Table of bulk modulus, formation energy and elastic constant C13 for crystals of three elements

The following table collects the calculated bulk modulus, formation energy and elastic constant C13 of 14 crystals of three elements. The calculations were carried out in UPET 0.3.1 at the PET-OMAD-S+D3(BJ) level.

```json
[
  {"crystal": "Mg4AsCl5", "structure": "P-62m", "bulk modulus (GPa)": 38.5, "formation energy (eV/atom)": -1.50, "C13 (GPa)": 14},
  {"crystal": "Sb2Te2S", "structure": "R3m", "bulk modulus (GPa)": 49.3, "formation energy (eV/atom)": -0.17, "C13 (GPa)": 42},
  {"crystal": "Bi2TeSe", "structure": "P3m1", "bulk modulus (GPa)": 48.3, "formation energy (eV/atom)": -0.25, "C13 (GPa)": 42},
  {"crystal": "Zn7Se3S4", "structure": "R3m", "bulk modulus (GPa)": 75.0, "formation energy (eV/atom)": -0.75, "C13 (GPa)": 46},
  {"crystal": "Ga2SbAs", "structure": "P-4m2", "bulk modulus (GPa)": 61.9, "formation energy (eV/atom)": -0.15, "C13 (GPa)": 48},
  {"crystal": "Be2TeS", "structure": "P-4m2", "bulk modulus (GPa)": 80.5, "formation energy (eV/atom)": -0.64, "C13 (GPa)": 51},
  {"crystal": "Mg4CdS5", "structure": "I-4m2", "bulk modulus (GPa)": 60.5, "formation energy (eV/atom)": -1.33, "C13 (GPa)": 55},
  {"crystal": "AlGa2N3", "structure": "P3m1", "bulk modulus (GPa)": 193.1, "formation energy (eV/atom)": -0.97, "C13 (GPa)": 93},
  {"crystal": "Y3Sc2N5", "structure": "R-3m", "bulk modulus (GPa)": 182.4, "formation energy (eV/atom)": -2.05, "C13 (GPa)": 97},
  {"crystal": "GaInN2", "structure": "R-3m", "bulk modulus (GPa)": 203.3, "formation energy (eV/atom)": -0.08, "C13 (GPa)": 103},
  {"crystal": "ScInN2", "structure": "R-3m", "bulk modulus (GPa)": 201.6, "formation energy (eV/atom)": -1.06, "C13 (GPa)": 104},
  {"crystal": "Sc6AlN7", "structure": "R-3m", "bulk modulus (GPa)": 223.0, "formation energy (eV/atom)": -2.10, "C13 (GPa)": 106},
  {"crystal": "Sc5Al2N7", "structure": "R-3m", "bulk modulus (GPa)": 227.1, "formation energy (eV/atom)": -1.97, "C13 (GPa)": 112},
  {"crystal": "Hf3Ge3N8", "structure": "R-3m", "bulk modulus (GPa)": 222.5, "formation energy (eV/atom)": -0.93, "C13 (GPa)": 120}
]
```

The elastic constant C13 ranges from 14 GPa for Mg4AsCl5 to 120 GPa for Hf3Ge3N8. The elastic constant C13 and the bulk modulus tend to rise together across the table. Of Mg4CdS5 and Zn7Se3S4, it is Mg4CdS5 that has the higher elastic constant C13 (55 GPa, against 46 GPa for Zn7Se3S4). Its bulk modulus, however, is lower: 60.5 GPa against 75.0 GPa. Averaged over the 7 crystals that contain nitrogen, the elastic constant C13 is 105 GPa, compared with 43 GPa for the others.